To get a feel for how such data can be read, we start from a table of 14 crystals of space group Pmm2 that contain arsenic. Their lattice parameter a and transverse speed of sound were calculated with PBE in VASP.

| crystal | a (Å) | transverse speed of sound (km/s) |
|---|---|---|
| Al3BAs2P2 | 3.7648 | 3.97 |
| Al3Ga3AsP5 | 3.9238 | 3.76 |
| Al4SbAsP2 | 4.0565 | 3.51 |
| Al5GaAs5P | 4.0307 | 3.36 |
| Ga4SbAsP2 | 4.0592 | 2.95 |
| AlGaIn2AsP3 | 4.0894 | 2.95 |
| Al2SbAs | 4.2320 | 2.93 |
| Al3InSbAs2P | 4.1845 | 2.92 |
| Al3InSb2AsP | 4.2758 | 2.76 |
| ZnSnAsP | 4.1235 | 2.65 |
| Al2In2SbAs2P | 4.2466 | 2.61 |
| AlGaIn2As4 | 4.2113 | 2.50 |
| AlInSbAs | 4.3480 | 2.37 |
| AlInBiAs | 4.3964 | 1.97 |

Reading down the column, we find that the transverse speed of sound is highest for Al3BAs2P2, at 3.97 km/s, and lowest for AlInBiAs, at 1.97 km/s. As a rule of thumb for this table, a higher transverse speed of sound mostly comes with a smaller lattice parameter a, even if not every pair of crystals follows it. The comparison of Al2SbAs with ZnSnAsP goes against the trend. Although Al2SbAs has the higher transverse speed of sound of the two, 2.93 km/s rather than 2.65 km/s, its lattice parameter a is larger: 4.2320 Å against 4.1235 Å. It can also help to split the table into groups. The 7 crystals that contain indium have a mean transverse speed of sound of 2.58 km/s, while the rest have a mean of 3.30 km/s.